The table lists band gap and effective electron mass for 9 crystals that contain selenium, calculated with AM05 in VASP 6.6.1. The geometries are those relaxed beforehand with PBE. Unlike the other values, the mean atomic mass follows directly from the formula.

| crystal | band gap (eV) | electron mass (mₑ) | mean atomic mass (u) |
|---|---|---|---|
| Li4Ge2Se5S (P1) | 1.65 | 0.426 | 50 |
| Li2GeSe3 (Cc) | 1.58 | 0.388 | 54 |
| Na3SbSe2S2 (Fmm2) | 1.36 | 0.756 | 52 |
| LiYTeSe (P3m1) | 0.99 | 0.542 | 76 |
| Sn4SeS7 (R3m) | 0.95 | 0.425 | 65 |
| Hf4SeS7 (R3m) | 0.50 | 0.295 | 85 |
| TeSe2 (P4_32_12) | 0.50 | 0.232 | 95 |
| Pb3SeS2 (Imm2) | 0.46 | 0.152 | 127 |
| GaAgSeS (Pc) | 0.42 | 0.081 | 72 |

Across the table, band gaps and effective electron masses mostly rise together. Not every pair follows the rule. The band gap of Li4Ge2Se5S is larger than that of Na3SbSe2S2, 1.65 eV against 1.36 eV, yet its effective electron mass, 0.426 mₑ, is smaller than that of Na3SbSe2S2, 0.756 mₑ. Another case: Li2GeSe3 shows a larger band gap than LiYTeSe does (1.58 eV and 0.99 eV), and still its effective electron mass, at 0.388 mₑ, is smaller than the 0.542 mₑ of LiYTeSe. The band gap is largest for Li4Ge2Se5S, at 1.65 eV, and smallest for GaAgSeS, at 0.42 eV. Crystals that contain lithium (3 in the table) average 1.41 eV in band gap, against 0.70 eV for the others.